Crystals that contain boron, calculated density, mean nearest-neighbour distance and formation energy

The table lists the density, mean nearest-neighbour distance and formation energy of 15 crystals that contain boron, calculated with PBE in VASP 6.6.1.

```json
[
  {"crystal": "BN", "structure": "zinc blende", "density (g/cm³)": 3.459, "mean nearest-neighbour distance (Å)": 1.5699, "formation energy (eV/atom)": -1.210},
  {"crystal": "TmAg2B2C", "structure": "I4/mmm", "density (g/cm³)": 8.249, "mean nearest-neighbour distance (Å)": 1.9695, "formation energy (eV/atom)": -0.030},
  {"crystal": "Au2B3", "structure": "P6_3/mmc", "density (g/cm³)": 11.744, "mean nearest-neighbour distance (Å)": 2.0721, "formation energy (eV/atom)": 0.670},
  {"crystal": "GaB2P3", "structure": "I-4m2", "density (g/cm³)": 3.539, "mean nearest-neighbour distance (Å)": 2.0663, "formation energy (eV/atom)": -0.229},
  {"crystal": "LaZn2B", "structure": "P6_222", "density (g/cm³)": 6.116, "mean nearest-neighbour distance (Å)": 2.3673, "formation energy (eV/atom)": 0.003},
  {"crystal": "AlInB4Sb6", "structure": "Cm", "density (g/cm³)": 5.524, "mean nearest-neighbour distance (Å)": 2.3783, "formation energy (eV/atom)": 0.424},
  {"crystal": "CrB2", "structure": "P6_3/mmc", "density (g/cm³)": 5.190, "mean nearest-neighbour distance (Å)": 1.8576, "formation energy (eV/atom)": -0.406},
  {"crystal": "CoPtB2", "structure": "Pmn2_1", "density (g/cm³)": 11.879, "mean nearest-neighbour distance (Å)": 1.9639, "formation energy (eV/atom)": -0.171},
  {"crystal": "KBH4", "structure": "F-43m", "density (g/cm³)": 1.187, "mean nearest-neighbour distance (Å)": 1.4962, "formation energy (eV/atom)": -0.393},
  {"crystal": "Sc2PbB2Se7", "structure": "R32", "density (g/cm³)": 3.483, "mean nearest-neighbour distance (Å)": 2.1787, "formation energy (eV/atom)": -0.630},
  {"crystal": "In3B2Sb4P", "structure": "R3m", "density (g/cm³)": 5.475, "mean nearest-neighbour distance (Å)": 2.4365, "formation energy (eV/atom)": 0.270},
  {"crystal": "Ti6AlBSb", "structure": "P-6", "density (g/cm³)": 5.075, "mean nearest-neighbour distance (Å)": 2.5524, "formation energy (eV/atom)": -0.450},
  {"crystal": "CoNiB2", "structure": "Pmc2_1", "density (g/cm³)": 7.286, "mean nearest-neighbour distance (Å)": 1.9502, "formation energy (eV/atom)": -0.311},
  {"crystal": "CaCrB2O6", "structure": "R-3", "density (g/cm³)": 3.344, "mean nearest-neighbour distance (Å)": 1.5418, "formation energy (eV/atom)": -2.429},
  {"crystal": "TiNbB2", "structure": "P4/mmm", "density (g/cm³)": 5.644, "mean nearest-neighbour distance (Å)": 2.2828, "formation energy (eV/atom)": -0.502}
]
```

The formation energy and the density generally rise together across the table. The tendency does not hold for GaB2P3 and TiNbB2. Although GaB2P3 has the higher formation energy, −0.229 eV/atom compared with −0.502 eV/atom, its density of 3.539 g/cm³ is lower than the 5.644 g/cm³ of TiNbB2. The tendency also fails for AlInB4Sb6 relative to CoPtB2. With a higher formation energy of 0.424 eV/atom compared with −0.171 eV/atom, AlInB4Sb6 nevertheless shows a lower density, 5.524 g/cm³ against 11.879 g/cm³. The formation energy ranges from −2.429 eV/atom for CaCrB2O6 to 0.670 eV/atom for Au2B3.